# Crystals that contain chlorine, calculated elastic constant C33, shear modulus and mean nearest-neighbour distance

Calculated elastic constant C33, shear modulus and mean nearest-neighbour distance of 11 crystals that contain chlorine (MACE-MPA-0+D3(BJ), MACE 0.3.16). Unlike the other columns, the mean atomic mass is taken from the formula. Some of these crystals exist only on paper, and calculations of this kind do not show which can be made.

```
crystal	C33 (GPa)	shear modulus (GPa)	mean nearest-neighbour distance (Å)	mean atomic mass (u)
SrCaPCl (P4/mmm)	154.6	30.27	2.8733	48.5
BaYbPCl (R3m)	48.8	22.02	3.0108	94.2
Na4BrCl3 (I4/mmm)	54.4	15.46	2.8001	34.8
Mg2AsCl (P3m1)	98.9	14.11	2.5318	39.7
NaAgCl2 (P4/mmm)	63.7	12.37	2.7691	50.4
Na2InH4ClO4 (P4/nmm)	41.8	10.72	1.4152	22.0
CuAgCl2 (P4/mmm)	67.7	7.74	2.6541	60.6
LiCl (wurtzite)	33.1	7.43	2.3562	21.2
In4I3Cl (P3m1)	15.1	4.59	3.0677	109.4
SbAsI3Cl3 (P3)	10.4	4.29	2.5749	85.5
AgCl (wurtzite)	39.5	0.49	2.5848	71.7
```

The shear modulus ranges from 0.49 GPa for AgCl to 30.27 GPa for SrCaPCl. In most cases a crystal with a higher shear modulus also has a higher elastic constant C33. The trend does not hold for BaYbPCl and CuAgCl2. BaYbPCl has the higher shear modulus, 22.02 GPa against 7.74 GPa, but its elastic constant C33 is lower, 48.8 GPa against 67.7 GPa.